Energy above the bulk, electron affinity and effective hole mass for sheets that contain indium

This table holds energy above the bulk, electron affinity and effective hole mass of 6 sheets that contain indium, all worked out by calculation in the unnamed plane-wave code with rVV10.

| crystal | form | energy above the bulk (J/m²) | electron affinity (eV) | hole mass (mₑ) |
|---|---|---|---|---|
| ScInTe3 | 2 layers | 0.354 | 4.852 | 0.22 |
| InGeTe3 | single layer | 0.366 | 4.663 | 0.23 |
| HfIn2Se3 | single layer | 0.517 | 3.765 | 0.45 |
| In2SiS3 | 2 layers | 0.451 | 3.142 | 1.19 |
| InSbS | 4 layers | 0.393 | 4.365 | 3.51 |
| InS | single layer | 0.321 | 5.000 | 3.83 |

As a rule, though with exceptions, a crystal with a larger electron affinity here has a lower energy above the bulk. HfIn2Se3 goes against this. Its electron affinity is larger than that of In2SiS3 (3.765 eV against 3.142 eV), yet its energy above the bulk is higher (0.517 J/m² against 0.451 J/m²).